# Table of change in volume per atom and distance to the site's neighbours for point defects in crystals that contain barium

The change in volume per atom and distance to the site's neighbours given here for 8 point defects in crystals that contain barium are results of PET-OMat-S calculations run in UPET.

| crystal | crystal structure | defect | change in volume (%) | mean distance to neighbours (Å) |
|---|---|---|---|---|
| BaReO3 | cubic perovskite | 25% Bi | 10.096 | 2.2567 |
| BaRu2O6 | P-31m | Fe-doped, cell of 27 atoms | -0.111 | 2.0357 |
| Ba6Ni5O15 | R32 | Au-doped, cell of 26 atoms | 4.487 | 2.0372 |
| BaF2 | fluorite | 25% Cs | 6.744 | 2.9345 |
| Ba3MoO6 | C2/m | Lu-doped, cell of 40 atoms | -3.026 | 2.2655 |
| BaNiO2 | Cmcm | 25% Al | -0.517 | 1.8561 |
| BaCaAl8 | Cmmm | Cs-doped, cell of 40 atoms | 0.613 | 3.5410 |
| BaBiO3 | C2/m | 25% Pb | -1.045 | 2.2583 |

The distance to the site's neighbours and the change in volume per atom appear unrelated across these crystals.